For 7 sheets that contain oxygen the table gives band gap and energy above the bulk. The numbers were calculated with r2SCAN+D3(BJ)-ATM, run in the unnamed code.

```
crystal           form  band gap (eV)  energy above the bulk (J/m²)
ZnH2O2        2 layers           2.99                          0.57
MgZnH4O4      2 layers           3.20                          0.57
CdMoTeO6  single layer           3.61                          0.48
ZnSn3O4       2 layers           1.37                          0.37
Sn2O3     single layer           2.42                          0.29
CuSnO2        4 layers           0.00                          0.27
NbBr2O    single layer           1.14                          0.20
```

CdMoTeO6 has the largest band gap in the table, 3.61 eV, while CuSnO2 has the smallest, 0.00 eV. As the band gap goes up, the energy above the bulk mostly goes up with it. Compare CdMoTeO6 and ZnH2O2. The band gap of CdMoTeO6 is larger (3.61 eV against 2.99 eV), but its energy above the bulk is lower (0.48 J/m² against 0.57 J/m²). Averaged over the 3 crystals that contain tin, the band gap is 1.26 eV, against 2.73 eV for the rest.